**Calculated maximum gap near the Fermi level and maximum atomic spin moment for point defects in crystals that contain oxygen**

We report the maximum gap near the Fermi level and maximum atomic spin moment of 18 point defects in crystals that contain oxygen. All values were computed with PBEsol in CP2K 2026.2. Structural relaxation preceded these calculations and used PBE.

\begin{tabular}{lrrrr}
\hline
crystal & crystal structure & defect & max. gap near the Fermi level (eV) & max. spin moment of an atom (μB) \\
\hline
PbTiO3 & I4/m & In-doped, cell of 40 atoms & 1.20 & 0.8 \\
Zn3CdO4 & P3m1 & Zn vacancy (site 1 of 3), cell of 31 atoms & 0.29 & 0.0 \\
HfO2 & P2\_1/c & Bi-doped, cell of 24 atoms & 3.11 & 0.3 \\
AlNi2SbO6 & R3 & Ni vacancy (site 1 of 2), cell of 39 atoms & 0.61 & 1.5 \\
BaTiO3 & P6\_3/mmc & Fe-doped, cell of 30 atoms & 0.50 & 3.4 \\
CaCu2O2 & I4\_1/amd & 25\% N & 0.95 & 0.3 \\
TaNO & P2\_1/c & C-doped, cell of 24 atoms & 1.13 & 0.4 \\
MnAl2O4 & spinel & Ga-doped, cell of 28 atoms & 1.87 & 4.8 \\
Al2GaInO6 & R3 & Ti-doped, cell of 40 atoms & 3.11 & 1.0 \\
Al2O3 & R-3 & Cd-doped, cell of 40 atoms & 4.53 & 0.1 \\
ZnCr2O4 & I4\_1/amd & H-doped, cell of 28 atoms & 0.39 & 3.3 \\
ZrTi3O8 & C222 & V-doped, cell of 36 atoms & 1.88 & 1.0 \\
ScBiO3 & R3c & Fe-doped, cell of 30 atoms & 1.38 & 4.1 \\
ZrP2O7 & Pa-3 & N-doped, cell of 40 atoms & 3.82 & 0.6 \\
Mg2CdO3 & I-4m2 & 25\% Cu & 0.45 & 0.7 \\
BaZrO3 & cubic perovskite & 25\% Fe & 0.91 & 3.5 \\
WMoO6 & P4mm & Mo vacancy, cell of 31 atoms & 0.98 & 0.0 \\
ScFeO3 & R3c & Fe-on-Sc antisite, cell of 40 atoms & 1.00 & 4.0 \\
\hline
\end{tabular}

The maximum gap near the Fermi level barely separates Ga-doped MnAl2O4 (1.87 eV) from V-doped ZrTi3O8 (1.88 eV). The maximum atomic spin moment does, with 4.8 μB against 1.0 μB. Knowing the maximum gap near the Fermi level of a crystal here does not indicate its maximum atomic spin moment in any clear way.